This table gives calculated values of the volume per atom and density for 6 crystals of space group P2_1/m, obtained with r2SCAN in the unnamed code. The mean atomic mass is not a calculated result. It follows directly from the chemical formula.

```
crystal,volume per atom (Å³),density (g/cm³),mean atomic mass (u)
Bi,34.33,10.11,209
V2O5,11.64,3.71,26
Na,37.81,1.01,23
MoTe2,27.45,7.08,117
HfO3,11.63,8.08,57
Ga,18.19,6.37,70
```

Crystals with a higher density tend to have a higher mean atomic mass. HfO3 and MoTe2 run against this tendency. Although the density of HfO3 is higher, 8.08 g/cm³ as against 7.08 g/cm³, its mean atomic mass (57 u) is lower than that of MoTe2 (117 u). The lower density of MoTe2 despite its heavier atoms follows from its volume per atom of 27.45 Å³, against 11.63 Å³ for HfO3. Density equals mean atomic mass divided by volume per atom, and here the volume ratio exceeds the mass ratio.